Point defects in crystals that contain oxygen: maximum atomic spin moment and maximum gap near the Fermi level

The following table gives the maximum atomic spin moment and maximum gap near the Fermi level for 9 point defects in crystals that contain oxygen. Every entry is the result of an r2SCAN+rVV10 calculation performed with VASP. The crystal structures used here had previously been relaxed with r2SCAN.

| crystal | crystal structure | defect | max. spin moment of an atom (μB) | max. gap near the Fermi level (eV) |
|---|---|---|---|---|
| Mn3WO6 | R-3 | Ta-doped, cell of 40 atoms | 4.443 | 1.03 |
| Bi2SeO2 | I4/mmm | Re-doped, cell of 45 atoms | 1.632 | 0.37 |
| Nb2O5 | Pbam | F interstitial, cell of 29 atoms | 0.733 | 1.76 |
| Zr3SiO8 | P-43m | Si vacancy, cell of 47 atoms | 0.683 | 2.89 |
| ScTaO4 | Pc | 12.5% N | 0.546 | 1.19 |
| YClO | P4/nmm | Y vacancy, cell of 23 atoms | 0.535 | 4.15 |
| CaH2CClO3 | C2/m | Te-doped, cell of 32 atoms | 0.463 | 1.91 |
| KAlSiO4 | P6_3 | Sb-doped, cell of 42 atoms | 0.177 | 2.22 |
| BaSi6N8O | Imm2 | Al-doped, cell of 32 atoms | 0.113 | 4.46 |

A larger maximum atomic spin moment goes, in most cases, with a smaller maximum gap near the Fermi level. A counterexample: the Si vacancy in Zr3SiO8 (maximum atomic spin moment 0.683 μB, maximum gap near the Fermi level 2.89 eV) and Te-doped CaH2CClO3 (maximum atomic spin moment 0.463 μB, maximum gap near the Fermi level 1.91 eV). The maximum atomic spin moment of the Si vacancy in Zr3SiO8 is larger, yet its maximum gap near the Fermi level is larger. Of the crystals in the table, Ta-doped Mn3WO6 has the largest maximum atomic spin moment, 4.443 μB, and Al-doped BaSi6N8O the smallest, 0.113 μB.